The table lists the volume per atom, band gap and formation energy of 7 crystals of space group P-4m2, calculated with TPSS in VASP. The column for mean atomic mass follows from the formula of each crystal and does not depend on the calculations.

| crystal | volume per atom (Å³) | mean atomic mass (u) | band gap (eV) | formation energy (eV/atom) |
|---|---|---|---|---|
| In2SbAs | 32.5 | 106.6 | 0.00 | −0.1178 |
| SiGeSn2 | 28.7 | 84.5 | 0.00 | 0.0958 |
| Al2SbAs | 26.4 | 62.7 | 0.82 | −0.2751 |
| Si3Sn | 23.7 | 50.7 | 0.23 | 0.1398 |
| SiSn2C | 21.7 | 69.4 | 0.00 | 0.6157 |
| ZrHfO4 | 11.2 | 55.6 | 4.36 | −3.5318 |
| HfTiN2F2 | 10.7 | 48.7 | 2.28 | −2.1012 |

For the 3 crystals that contain silicon, the mean band gap comes to 0.08 eV. The remaining crystals have a mean of 1.86 eV. Crystals with a higher formation energy mostly have a smaller band gap. Compared with In2SbAs, Si3Sn has a higher formation energy (0.1398 eV/atom against −0.1178 eV/atom) but a larger band gap (0.23 eV against 0.00 eV), which runs against the trend.